## Computed values of maximum atomic spin moment and density of states near the Fermi level for crystals of space group Fm-3m

The table lists the maximum atomic spin moment and density of states near the Fermi level of 8 crystals of space group Fm-3m, calculated with r2SCAN in GPAW.

| crystal | max. spin moment of an atom (μB) | DOS within 0.2 eV of the Fermi level (states/eV per atom) |
|---|---|---|
| NaMoF6 | 0.88 | 0.975 |
| Cs2MoBr6 | 1.76 | 0.716 |
| HfTiCl6 | 1.34 | 0.623 |
| Sr2CrPbO6 | 2.00 | 0.490 |
| CoWPb2O6 | 2.69 | 0.466 |
| Sr2CrSnO6 | 2.01 | 0.435 |
| Ba2FeMoO6 | 3.86 | 0.181 |
| Sr2FeWO6 | 3.81 | 0.172 |

With 0.975 states/eV per atom, NaMoF6 has the highest density of states near the Fermi level of all, while the density of states near the Fermi level of Sr2FeWO6, 0.172 states/eV per atom, is the lowest in the table. Crystals with a larger maximum atomic spin moment tend to have a lower density of states near the Fermi level, though not without exception. Cs2MoBr6 and HfTiCl6 go against this tendency: Cs2MoBr6 has the larger maximum atomic spin moment of the two (1.76 μB against 1.34 μB), yet its density of states near the Fermi level, 0.716 states/eV per atom, is higher than that of HfTiCl6, 0.623 states/eV per atom. These calculations leave open whether all the crystals can be made, and a number of them exist only on paper.